This section reports the band gap and effective electron mass of 12 crystals that contain nitrogen. The values were computed at the PBEsol+D3(BJ) level using GPAW. The structures were not relaxed at the level used here. They were relaxed beforehand with PBEsol. The mean atomic mass is determined by the formula and does not depend on the calculations.

| crystal | structure | mean atomic mass (u) | band gap (eV) | electron mass (mₑ) |
|---|---|---|---|---|
| AlN | wurtzite | 20.49 | 4.12 | 0.297 |
| NaN3 | C2/m | 16.25 | 3.90 | 1.079 |
| Si3Ge3N8 | R3 | 29.59 | 3.09 | 0.365 |
| NaNO3 | R-3c | 17.00 | 3.03 | 2.410 |
| GaAlN2 | Cm | 31.18 | 2.99 | 0.250 |
| Al2GaN3 | Immm | 27.62 | 2.67 | 0.374 |
| ZnSiN2 | R-3m | 30.37 | 2.24 | 0.428 |
| SiGe4SnN8 | Pm | 39.24 | 1.85 | 0.258 |
| AlGaInN3 | Imm2 | 42.26 | 1.19 | 0.153 |
| Ge2SnN4 | Pm | 45.71 | 1.09 | 0.189 |
| InAlN2 | P3m1 | 42.45 | 0.93 | 0.143 |
| ZnSiN2 | P3m1 | 30.37 | 0.68 | 0.226 |

The effective electron mass ranges from 0.143 mₑ for InAlN2 to 2.410 mₑ for NaNO3. Crystals with a larger effective electron mass tend to have a lower mean atomic mass. The tendency does not hold for ZnSiN2 (R-3m) and AlN: ZnSiN2 (R-3m) has the larger effective electron mass, 0.428 mₑ against 0.297 mₑ, but a higher mean atomic mass, 30.37 u against 20.49 u.